**Crystals that contain oxygen: effective electron mass and minimum direct gap**

Using GPAW 26.7.0 and PBE, the effective electron mass and minimum direct gap were calculated for 9 crystals that contain oxygen, as listed in the table below. The structures used here come from an earlier relaxation with r2SCAN. The mean atomic mass in the table is not a calculated result. It follows directly from the formula.

| crystal | structure | electron mass (mₑ) | minimum direct gap (eV) | mean atomic mass (u) |
|---|---|---|---|---|
| P2O5 | Fdd2 | 0.611 | 5.65 | 20.28 |
| BeO | P4_2/mnm | 0.561 | 7.29 | 12.51 |
| Si2CO6 | C222 | 0.550 | 6.28 | 18.24 |
| BaSrHfGeO6 | F-43m | 0.449 | 4.33 | 57.21 |
| AlHO2 | Pa-3 | 0.376 | 5.60 | 15.00 |
| LaTaPb2O6 | C2/m | 0.369 | 2.01 | 83.03 |
| Sr2Br2O | Cmmm | 0.351 | 3.65 | 70.21 |
| Ba2TiPbO6 | P4/mmm | 0.300 | 1.32 | 62.57 |
| Sr3HfPb2O9 | Cmmm | 0.213 | 0.85 | 66.65 |

Crystals with a larger minimum direct gap mostly have a larger effective electron mass as well. BeO and P2O5 go against this: BeO has a minimum direct gap of 7.29 eV and P2O5 one of 5.65 eV, but the effective electron mass is 0.561 mₑ for BeO and 0.611 mₑ for P2O5, so that of BeO is smaller. The largest minimum direct gap belongs to BeO, and the smallest to Sr3HfPb2O9. Whether all of these crystals can be made is not something these calculations show. A few of them exist only on paper.